Computed maximum zone-centre phonon frequency without LO shift, formation energy, volume per atom and minimum optical phonon frequency of crystals of space group P4mm

Below you will find maximum zone-centre phonon frequency without LO shift, formation energy, volume per atom and minimum optical phonon frequency of 10 crystals of space group P4mm. The numbers come from PET-OMAD-S calculations run in UPET 0.3.1.

```
crystal     max. phonon at Γ, no LO shift (cm⁻¹)  formation energy (eV/atom)  volume per atom (Å³)  min. optical phonon at Γ (cm⁻¹)
CaSc2Si2                                     382                      -0.265                 28.90                             79.9
Ge2Sn2SeS                                    166                      -0.054                 21.94                            -83.4
Cu3Sn2Bi3                                    132                       0.180                 21.75                            -26.6
Na2Zn2SiSe                                   292                      -0.343                 20.39                             34.7
Cu2PbAsP                                     249                       0.082                 20.27                             49.9
Zr2HgN2                                      560                      -0.915                 18.99                            -37.9
AlAg2Pt2As                                   335                      -0.233                 16.81                             45.6
Hf2Si2PCl                                    362                      -0.930                 16.52                             99.8
Zr2Nb2CN3                                    650                      -1.433                 11.33                            113.8
Hf3SiCN3                                     642                      -1.195                 11.28                           -327.7
```

The highest formation energy in the table belongs to Cu3Sn2Bi3, at 0.180 eV/atom, and the lowest to Zr2Nb2CN3, at -1.433 eV/atom. In most cases a higher maximum zone-centre phonon frequency without LO shift goes along with a lower formation energy. CaSc2Si2 and Na2Zn2SiSe are a case where it does not hold. CaSc2Si2 has 382 cm⁻¹ for maximum zone-centre phonon frequency without LO shift and Na2Zn2SiSe has 292 cm⁻¹, yet the formation energy of CaSc2Si2 is higher, at -0.265 eV/atom against -0.343 eV/atom. The 3 crystals that contain nitrogen have a mean formation energy of -1.181 eV/atom, against -0.223 eV/atom for the rest. A quick note on the table: negative frequencies stand for imaginary ones. An imaginary frequency means the structure is not stable in this form.